The Young's modulus and volume per atom of crystals that contain gallium as calculated

Listed here are the Young's modulus and volume per atom of 13 crystals that contain gallium, each value calculated with PET-OMat-S in UPET.

| crystal | structure | Young's modulus (GPa) | volume per atom (Å³) |
|---|---|---|---|
| GaIn2SbAs2 | I-4m2 | 60 | 29.791 |
| La3Mg3Ga2Tl | P-6 | 71 | 26.834 |
| SrCa3LiGaAs4 | Cm | 62 | 25.423 |
| Al5GaSb2As3P | Pm | 88 | 25.171 |
| Al3Ga2InAsP5 | Cm | 105 | 22.176 |
| Al2GaP3 | I-4m2 | 120 | 20.879 |
| La2Ga4FeNi | Amm2 | 97 | 20.287 |
| AlGa7Pt4 | Amm2 | 61 | 18.044 |
| Ga4W | Immm | 106 | 17.528 |
| Ta6ZnBeGa2 | Amm2 | 234 | 16.137 |
| Nb2GaCoS2 | Pm | 157 | 15.612 |
| Ga4NiIr3 | Im-3m | 88 | 13.979 |
| Sc2AlGaIn2N6 | Cm | 164 | 13.775 |

Of the crystals listed, Ta6ZnBeGa2 has the highest Young's modulus (234 GPa) and GaIn2SbAs2 the lowest Young's modulus (60 GPa). In most pairs of crystals, the one with the larger volume per atom has the lower Young's modulus. One deviation concerns Al2GaP3 and Ga4NiIr3: with 20.879 Å³ against 13.979 Å³, Al2GaP3 has the larger volume per atom, yet its Young's modulus, 120 GPa, is higher than the 88 GPa of Ga4NiIr3. I find another exception in Al5GaSb2As3P versus AlGa7Pt4. The volume per atom is larger for Al5GaSb2As3P, 25.171 Å³ against 18.044 Å³, but the Young's modulus of Al5GaSb2As3P (88 GPa) is higher than that of AlGa7Pt4 (61 GPa). A similar volume per atom does not mean a similar Young's modulus here: Ga4NiIr3 (13.979 Å³) and Sc2AlGaIn2N6 (13.775 Å³) have a Young's modulus of 88 GPa and 164 GPa.